Data on distance to the site's neighbours, change in volume per atom and gap between filled and empty levels for germanium-doped crystals that contain sulfur

Covered here: 8 germanium-doped crystals that contain sulfur, each with its distance to the site's neighbours, change in volume per atom and gap between filled and empty levels as calculated by r2SCAN+D3(BJ)-ATM in the unnamed plane-wave code.

```
crystal    crystal structure                      defect  mean distance to neighbours (Å)  change in volume (%)  gap between filled and empty levels (eV)
ZnS                      R3m  Ge-doped, cell of 40 atoms                            2.426                  0.80                                     0.000
GaS                 P6_3/mmc  Ge-doped, cell of 32 atoms                            2.322                 -0.13                                     0.315
BiAs2S4                   P1  Ge-doped, cell of 28 atoms                            2.468                 -0.70                                     0.000
Al4Se3S                 P3m1  Ge-doped, cell of 32 atoms                            2.500                 -0.34                                     0.000
InS                     Pnnm  Ge-doped, cell of 32 atoms                            2.525                 -1.31                                     0.000
SrCu2SiS4              I-42m  Ge-doped, cell of 32 atoms                            2.206                  0.83                                     1.354
ZnCu2SiS4             Pmn2_1  Ge-doped, cell of 32 atoms                            2.236                  0.86                                     1.493
SiS2                  P2_1/c  Ge-doped, cell of 36 atoms                            2.222                  0.58                                     3.296
```

As a rule, though not always, the entries with a larger change in volume per atom show a smaller distance to the site's neighbours. Ge-doped ZnS and Ge-doped GaS run against this tendency: Ge-doped ZnS has the larger change in volume per atom of the two (0.80 % against -0.13 %), yet its distance to the site's neighbours is larger (2.426 Å against 2.322 Å).